For 10 crystals that contain oxygen, band gaps on the k-point mesh were computed using r2SCAN in VASP, and the results are collected below. Structures used here were first relaxed at the PBE+U level. Zero stands for any gap under 0.1 eV. Mean atomic mass follows from the chemical formula alone and is given for comparison.

| crystal | structure | gap on the k-point mesh (eV) | mean atomic mass (u) |
|---|---|---|---|
| BaHoFe2O5 | Pmma | 0.5 | 54.88 |
| Sr2MnOsO6 | I4/m | 0.0 | 51.64 |
| MnAg3I6O18 | P-1 | 0.9 | 51.00 |
| MnCd2O4 | I4_1/acd | 0.8 | 49.11 |
| Rb3Co2O4 | Cmcm | 0.3 | 48.70 |
| Sr2VCrO5 | Ima2 | 0.0 | 39.80 |
| LiNi2SbO4 | P4/nmm | 0.0 | 38.76 |
| Cs2V5O13 | I4mm | 0.8 | 36.43 |
| MnCr2As2O10 | Fddd | 0.0 | 31.25 |
| Sr2CrB2O7 | P-42_1m | 1.2 | 30.07 |

Plotted against each other, band gap on the k-point mesh and mean atomic mass show no clear pattern for these crystals.